The table lists the gap between filled and empty levels and defect formation energy of 12 oxygen interstitials, calculated with PBEsol in ABINIT 10.8.3.

| crystal | crystal structure | defect | gap between filled and empty levels (eV) | defect formation energy (eV) |
|---|---|---|---|---|
| Ga2InP3 | P3m1 | O interstitial, cell of 25 atoms | 0.9 | -1.509 |
| Ge3Sn3N8 | R3 | O interstitial, cell of 29 atoms | 0.8 | -0.574 |
| PbS | rock salt | O interstitial, cell of 33 atoms | 0.1 | -0.234 |
| HfSi4GeN8 | I-4 | O interstitial, cell of 29 atoms | 2.5 | -0.114 |
| Al2B4PN5 | C222 | O interstitial, cell of 25 atoms | 2.1 | 0.513 |
| KLiTa2O6 | R3 | O interstitial, cell of 31 atoms | 2.3 | 0.973 |
| AgO | I4_1/a | O interstitial, cell of 33 atoms | 0.0 | 1.187 |
| AlN | wurtzite | O interstitial, cell of 49 atoms | 3.9 | 1.269 |
| ZrHf3O8 | I-42m | O interstitial, cell of 25 atoms | 4.1 | 2.029 |
| SiO2 | P3_121 | O interstitial, cell of 28 atoms | 4.6 | 2.049 |
| AlGa3O6 | Cm | O interstitial, cell of 31 atoms | 2.4 | 2.126 |
| BeO | wurtzite | O interstitial, cell of 37 atoms | 5.8 | 9.281 |

The gap between filled and empty levels ranges from 0.0 eV for the O interstitial in AgO to 5.8 eV for the O interstitial in BeO. Ordered by defect formation energy, the crystals fall roughly into the same order of gap between filled and empty levels.

One departure from this trend concerns the O interstitial in AgO and the O interstitial in Ga2InP3. Although the defect formation energy of the O interstitial in AgO is higher (1.187 eV versus -1.509 eV), its gap between filled and empty levels is smaller (0.0 eV versus 0.9 eV). The O interstitial in KLiTa2O6 and the O interstitial in HfSi4GeN8 also break the trend: the defect formation energy of the O interstitial in KLiTa2O6 is higher, at 0.973 eV compared with -0.114 eV, yet its gap between filled and empty levels is smaller, at 2.3 eV compared with 2.5 eV. The defects carry no charge, and their energies assume exchange of atoms with the pure elements.